## Crystals with the rock-salt structure: density of states near the Fermi level, lattice parameter a and density

I calculated the density of states near the Fermi level, lattice parameter a and density of 8 crystals with the rock-salt structure with PBE+SOC, using VASP 6.6.1, and the table lists the results.

```
crystal  DOS within 0.2 eV of the Fermi level (states/eV per atom)   a (Å)  density (g/cm³)
TiN                                                            0.4  4.2519             5.35
NbN                                                            0.5  4.4532             8.04
HfN                                                            0.3  4.5348            13.71
HfC                                                            0.1  4.6459            12.62
HfB                                                            0.6  4.8329            11.14
YAs                                                            0.1  5.8259             5.50
YSb                                                            0.1  6.2036             5.86
YBi                                                            0.2  6.3253             7.82
```

In this table the density and the density of states near the Fermi level show no clear relation. In the series YAs 5.50 g/cm³, YSb 5.86 g/cm³, YBi 7.82 g/cm³ a single element is replaced by the next one down its group each time, and each replacement raises the density. The 3 crystals that contain hafnium have a mean density of 12.49 g/cm³. The others average 6.51 g/cm³.